## Crystals of three elements: mean nearest-neighbour distance and band gap

Listed below are 9 crystals of three elements with their mean nearest-neighbour distance and band gap. These are calculated values, obtained with HISS in the unnamed code.

```
crystal                mean nearest-neighbour distance (Å)  band gap (eV)
Hf4C3N (Pm-3m)                                        2.30           0.00
Ti4C3N (Pm-3m)                                        2.13           0.00
In2BiAs (P-4m2)                                       2.72           0.00
MgCdGe (half-Heusler)                                 2.77           0.20
BaTiS3 (P4mm)                                         2.51           0.70
Pb2SeS (P4/nmm)                                       2.97           0.89
LuIn3C3 (P6_3/mmc)                                    2.28           1.52
LiInSe2 (I4_1/amd)                                    2.67           1.53
TiSiC2 (P-4m2)                                        1.93           2.25
```

I see no clear relation between the mean nearest-neighbour distance and the band gap in this table.